**Table of density of states near the Fermi level, surface energy and work function for films with (010) faces that contain germanium**

The density of states near the Fermi level, surface energy and work function of 18 films with (010) faces that contain germanium were calculated with r2SCAN in VASP and are tabulated below.

```
crystal	crystal structure	film	DOS within 0.2 eV of the Fermi level (states/eV per atom)	surface energy (J/m²)	work function (eV)
NiPtSiGe(010)	P2_1/m	3.5 Å	0.33	1.150	4.679
W2MoSi5Ge(010)	Cm	6.8 Å	0.68	2.275	4.280
NiPdGe2(010)	Pmc2_1	6.0 Å	0.57	1.542	4.176
CoPtSiGe(010)	Pmc2_1	6.0 Å	0.54	1.924	4.595
Ni2SiGe(010)	Pmc2_1	11.3 Å	0.46	2.167	4.367
Pd2SiGe(010)	Pmc2_1	18.5 Å	0.36	1.629	4.342
Ca2GeSn(010)	Amm2	7.0 Å	0.52	0.948	3.466
HfTiSiGe(010)	P2_1/m	5.5 Å	0.33	1.709	3.973
CoNiSiGe(010)	Pmc2_1	17.5 Å	0.32	2.156	4.340
PtIrSiGe(010)	Pmn2_1	11.0 Å	0.53	2.085	4.867
CoNiGe2(010)	Pmc2_1	17.6 Å	0.34	2.021	4.424
PdPtSiGe(010)	Pmc2_1	18.3 Å	0.33	1.622	4.218
WMoSi3Ge(010)	Amm2	9.1 Å	0.42	2.193	4.268
ScZrGa2Ge2(010)	Amm2	9.7 Å	0.42	1.246	4.103
Cu2GeSe3(010)	Imm2	11.7 Å	0.10	0.323	4.777
NiPdSiGe(010)	Pmc2_1	5.9 Å	0.49	1.680	4.271
TiPtGe2(010)	Pmc2_1	12.9 Å	0.57	1.409	4.835
PdIrGe2(010)	Pmc2_1	12.4 Å	0.21	1.585	4.376
```

Cu2GeSe3(010) has the lowest density of states near the Fermi level (0.10 states/eV per atom), and W2MoSi5Ge(010) the highest (0.68 states/eV per atom). Surface energy and density of states near the Fermi level are not clearly related in these crystals.